# Titanium-doped crystals that contain molybdenum: distance to the site's neighbours and change in volume per atom

In LAMMPS 22 Jul 2025, with EAM, the distance to the site's neighbours and change in volume per atom were calculated for 8 titanium-doped crystals that contain molybdenum, and the table reports the results.

```
crystal,crystal structure,defect,mean distance to neighbours (Å),change in volume (%)
WMo2,I4/mmm,"Ti-doped, cell of 27 atoms",2.7451,0.339
Ta2W2Mo,R3m,"Ti-doped, cell of 35 atoms",2.7938,0.306
W4Mo,R-3m,"Ti-doped, cell of 35 atoms",2.7467,0.283
W2Mo,I4/mmm,"Ti-doped, cell of 27 atoms",2.7502,0.333
ZrMo2,cubic Laves,"Ti-doped, cell of 24 atoms",3.1625,-0.481
Mo,bcc,"Ti-doped, cell of 32 atoms",2.7374,0.297
Ta3WMo3,R3m,"Ti-doped, −2.25% biaxial strain in the (0001) plane, cell of 28 atoms",2.9435,-0.061
TaCo3Ni3Mo,Amm2,"Ti-doped, cell of 32 atoms",2.6146,1.736
```

Crystals with a larger distance to the site's neighbours mostly have a smaller change in volume per atom. An exception is Ti-doped Ta2W2Mo against Ti-doped W4Mo: Ti-doped Ta2W2Mo has the larger distance to the site's neighbours of the two (2.7938 Å against 2.7467 Å), yet its change in volume per atom of 0.306 % is larger than that of Ti-doped W4Mo (0.283 %). At 1.736 %, the change in volume per atom of Ti-doped TaCo3Ni3Mo is the largest in the set. That of Ti-doped ZrMo2, -0.481 %, is the smallest.